Calculated mean nearest-neighbour distance and density across crystals of space group Pmm2

For 14 crystals of space group Pmm2, the table gives the mean nearest-neighbour distance and density that CP2K yields at the rev-vdW-DF2 level. The column for mean atomic mass follows directly from each formula and involves no calculation of the crystal.

| crystal | mean atomic mass (u) | mean nearest-neighbour distance (Å) | density (g/cm³) |
|---|---|---|---|
| Al3InAsP3 | 45.5 | 2.4255 | 3.32 |
| B2AsN | 27.6 | 1.5923 | 3.36 |
| ZnCdTeSe | 96.1 | 2.6038 | 5.43 |
| TiNb2MoSe8 | 80.1 | 2.5838 | 6.05 |
| Nb2SeS | 74.2 | 2.5505 | 7.24 |
| ZrHfTi2Ge4 | 82.0 | 2.6658 | 7.62 |
| TaSiC2 | 58.3 | 1.8218 | 8.30 |
| Cu6SnSb | 77.7 | 2.6216 | 8.53 |
| Ag3As | 99.6 | 2.9118 | 9.13 |
| Ag6SnSb | 111.0 | 2.9691 | 9.37 |
| Ni5PdSn2 | 79.7 | 2.5842 | 9.62 |
| NiRu3 | 90.5 | 2.5899 | 11.55 |
| Ta5NbN6 | 90.1 | 2.2168 | 13.92 |
| Au6SnSb | 177.8 | 2.8857 | 14.54 |

A higher mean atomic mass tends to go with a larger mean nearest-neighbour distance in this set. An exception is Ta5NbN6, whose mean atomic mass of 90.1 u is higher than that of Cu6SnSb (77.7 u), while its mean nearest-neighbour distance, 2.2168 Å, is smaller than that of Cu6SnSb, 2.6216 Å. At 2.9691 Å, the mean nearest-neighbour distance of Ag6SnSb exceeds that of every other crystal here, and at 1.5923 Å, the mean nearest-neighbour distance of B2AsN falls below all the rest.

Calculations of this kind do not show whether all of these crystals can be made, and some of them exist only on paper.